Below are the defect formation energy and density of states near the Fermi level of 12 point defects in crystals that contain tungsten, as calculated using PBEsol in VASP 6.6.1.

| crystal | crystal structure | defect | defect formation energy (eV) | DOS within 0.4 eV of the Fermi level (states/eV per atom) |
|---|---|---|---|---|
| TaW2C3 | P-6m2 | W vacancy, cell of 23 atoms | 6.391 | 0.39 |
| Ta2NbWC4 | P3m1 | Ta vacancy (site 1 of 2), cell of 31 atoms | 5.347 | 0.26 |
| Nb2WCN2 | Amm2 | Nb vacancy (next to 2 C and 4 N), cell of 29 atoms | 4.325 | 0.23 |
| WMoSi4 | P2_1/m | W vacancy, cell of 23 atoms | 3.342 | 0.11 |
| TaWMo4P6 | Pmm2 | P vacancy (site 2 of 4), cell of 23 atoms | 3.240 | 0.50 |
| ReW3 | Pm-3n | W vacancy, cell of 31 atoms | 2.915 | 0.63 |
| Ti2TaWN2 | P4mm | N vacancy (next to 4 Ta, 1 Ti and 1 W), cell of 23 atoms | 2.062 | 0.75 |
| TiWSi2 | Pmm2 | W vacancy, cell of 31 atoms | 1.808 | 0.52 |
| WP | I4_1md | P vacancy, cell of 35 atoms | 1.443 | 0.50 |
| CuPt2W | P4/mmm | W-on-Cu antisite, cell of 32 atoms | 1.293 | 0.54 |
| W2Si3Ge | Cmmm | Ge-on-Si antisite (next to 1 Ge, 4 Si and 5 W), cell of 24 atoms | 0.690 | 0.17 |
| WMo4C5 | Amm2 | W-on-Mo antisite (site 2 of 2), cell of 30 atoms | -0.017 | 0.20 |

The density of states near the Fermi level and the defect formation energy do not appear to be related in any consistent way here. Splitting the table, the 4 crystals that contain tantalum give a mean defect formation energy of 4.260 eV and the others 1.975 eV. For defect formation energy, the extremes are the W vacancy in TaW2C3 at 6.391 eV and the W-on-Mo antisite in WMo4C5 at -0.017 eV, the former being the highest and the latter the lowest in the table. Defect energies are given for neutral defects, with atoms exchanged with the pure elements.